### Computed density of states near the Fermi level and net spin moment per atom for a set of films with (110) faces

We calculate the density of states near the Fermi level and net spin moment per atom of 13 films with (110) faces with LDA, using GPAW, and collect the results in the table below. Before these calculations, another method, PBEsol, relaxed the structures.

```
crystal,crystal structure,film,DOS within 0.2 eV of the Fermi level (states/eV per atom),net moment per atom (μB)
TiZnFe2Sb2(110),–,"8 Å, Zn at the surface",0.95,0.110
MnAu4(110),I4/m,4.6 Å,0.32,0.851
V2PtIr(110),–,"8 Å, Pt at the surface",1.35,0.000
Co(110),fcc,4.9 Å,1.24,1.714
AlCoCuW(110),P4mm,5.9 Å,1.07,0.118
TiFeSb(110),–,"8 Å, Ti at the surface",0.98,0.224
Fe(110),bcc,3.9 Å,1.41,2.449
Fe2CoPd(110),P4/mmm,3.8 Å,0.84,1.983
Al5Co4Pt(110),P4/mmm,7.9 Å,0.79,0.031
TiAu2(110),I4/mmm,7.2 Å,0.92,0.000
TiCo2Sn(110),Heusler,8.5 Å,0.90,0.047
ScTiFe2Sb2(110),–,"8 Å, Sc at the surface",1.03,0.035
CoNi(110),P4/mmm,10.3 Å,1.30,1.192
```

If you average the net spin moment per atom over the 5 crystals that contain titanium, you get 0.083 μB. For the remaining crystals you get 1.042 μB. In this table the density of states near the Fermi level does not follow the net spin moment per atom in any clear way.